The table below lists the density, volume per atom and band gap of 14 crystals that contain magnesium, which I calculated with PBEsol in SIESTA 5.4.2. The mean atomic mass in the table is not a calculated result. It follows directly from the chemical formula.

```json
[
  {"crystal": "MgMnO2", "structure": "R-3m", "density (g/cm³)": 4.532, "volume per atom (Å³)": 10.2, "band gap (eV)": 0.5, "mean atomic mass (u)": 28},
  {"crystal": "MgAl3", "structure": "P6_3/mmc", "density (g/cm³)": 2.473, "volume per atom (Å³)": 17.7, "band gap (eV)": 0.0, "mean atomic mass (u)": 26},
  {"crystal": "Mg4PbBi2P2", "structure": "P4/mmm", "density (g/cm³)": 5.251, "volume per atom (Å³)": 27.6, "band gap (eV)": 0.0, "mean atomic mass (u)": 87},
  {"crystal": "Mg3ZnS4", "structure": "Cmmm", "density (g/cm³)": 3.188, "volume per atom (Å³)": 17.4, "band gap (eV)": 1.3, "mean atomic mass (u)": 33},
  {"crystal": "Mg2ZnSnO4", "structure": "I4mm", "density (g/cm³)": 5.251, "volume per atom (Å³)": 11.7, "band gap (eV)": 1.5, "mean atomic mass (u)": 37},
  {"crystal": "Mg2SeS", "structure": "Fmmm", "density (g/cm³)": 3.457, "volume per atom (Å³)": 19.2, "band gap (eV)": 2.1, "mean atomic mass (u)": 40},
  {"crystal": "Mg2FeH6", "structure": "Fm-3m", "density (g/cm³)": 2.877, "volume per atom (Å³)": 7.1, "band gap (eV)": 1.7, "mean atomic mass (u)": 12},
  {"crystal": "SrMg2O3", "structure": "Immm", "density (g/cm³)": 4.141, "volume per atom (Å³)": 12.3, "band gap (eV)": 3.2, "mean atomic mass (u)": 31},
  {"crystal": "MgZn3O4", "structure": "Pm-3m", "density (g/cm³)": 6.114, "volume per atom (Å³)": 9.7, "band gap (eV)": 1.3, "mean atomic mass (u)": 36},
  {"crystal": "MgZn2HgO4", "structure": "Ima2", "density (g/cm³)": 6.434, "volume per atom (Å³)": 13.5, "band gap (eV)": 0.2, "mean atomic mass (u)": 52},
  {"crystal": "NaMgF3", "structure": "Cmcm", "density (g/cm³)": 3.081, "volume per atom (Å³)": 11.2, "band gap (eV)": 6.6, "mean atomic mass (u)": 21},
  {"crystal": "MgCdSnS3", "structure": "P3m1", "density (g/cm³)": 4.711, "volume per atom (Å³)": 20.7, "band gap (eV)": 0.6, "mean atomic mass (u)": 59},
  {"crystal": "Mg2Pt", "structure": "antifluorite", "density (g/cm³)": 6.717, "volume per atom (Å³)": 20.1, "band gap (eV)": 0.0, "mean atomic mass (u)": 81},
  {"crystal": "Mg6PdSb", "structure": "Amm2", "density (g/cm³)": 3.743, "volume per atom (Å³)": 20.7, "band gap (eV)": 0.0, "mean atomic mass (u)": 47}
]
```

The data show a positive link between density and mean atomic mass, although some crystals may not follow it. Not every crystal fits. Compared with Mg2SeS, MgMnO2 has a higher density (4.532 g/cm³ versus 3.457 g/cm³) but a lower mean atomic mass (28 u versus 40 u).

The volume per atom of Mg2SeS is 19.2 Å³, while that of MgMnO2 is 10.2 Å³. This is why Mg2SeS is less dense than MgMnO2 despite its heavier atoms. The density ranges from 2.473 g/cm³ for MgAl3 to 6.717 g/cm³ for Mg2Pt. Averaged over the 5 crystals that contain oxygen, the density is 5.294 g/cm³, against 3.944 g/cm³ for the rest.

Band gaps from PBEsol usually underestimate the measured values.